## Calculated band gap and effective hole mass of crystals of three elements

This table covers 8 crystals of three elements. Their band gap and effective hole mass were calculated with vdW-DF-cx using SIESTA 5.4.2. The crystal structures had been relaxed with PBEsol before these calculations. Unlike the other columns, the mean atomic mass requires no calculation beyond the formula.

```
crystal	band gap (eV)	hole mass (mₑ)	mean atomic mass (u)
Zn3Te2Se (P3m1)	0.9	0.2	88.39
GaAlSb2 (I-42d)	0.8	0.1	85.06
Si3Pb3N8 (R3)	0.3	1.4	58.42
Zn8Se3S5 (P3m1)	1.8	0.4	57.52
Si3GeSn (Cm)	0.3	0.1	55.12
Hf3Si3N8 (R3)	2.7	1.5	52.27
La2Mn2O7 (Fd-3m)	0.7	2.2	45.43
BPC2 (P222_1)	0.7	0.3	16.45
```

Across these crystals, band gaps and effective hole masses vary without evident connection.